Mean nearest-neighbour distance and band gap of sheets that contain sulfur

Here we give the mean nearest-neighbour distance and band gap for 8 sheets that contain sulfur. These are calculated values, obtained with PBEsol in GPAW.

```
crystal	mean nearest-neighbour distance (Å)	band gap (eV)
Sb2TeSeS	2.805	0.93
In12TeSe10S	2.625	1.69
In4Se3S	2.591	1.74
ZrHf2SnS8	2.528	0.86
Hf2Pt2SeS7	2.449	1.07
CrBiS4	2.398	0.00
CrCoS2I2	2.397	0.00
V2SeS3	2.348	0.00
```

On the whole, the larger the mean nearest-neighbour distance, the larger the band gap. The trend has exceptions. Sb2TeSeS has a larger mean nearest-neighbour distance than In4Se3S (2.805 Å against 2.591 Å), yet its band gap, 0.93 eV, is smaller than that of In4Se3S, 1.74 eV.